**Calculated effective electron mass and volume per atom for crystals of space group Fmm2**

The table lists 8 crystals of space group Fmm2 with their effective electron mass and volume per atom, calculated with PBEsol in VASP.

```
crystal        electron mass (mₑ)  volume per atom (Å³)
Cs2AgAuBr3Cl3                0.23                 30.67
NbTl3Se2S2                   0.71                 28.38
Sc2Ag2TeSe3                  1.00                 27.97
Al2In2As3P                   0.07                 24.69
Mg6SbAs2P                    0.17                 24.31
Ca12BiSb3P2O3                0.23                 23.97
TiAg4Se2S2                   0.71                 22.36
ZrSi3O8                      0.74                 20.63
```

Knowing the volume per atom of a crystal in this table says little about its effective electron mass.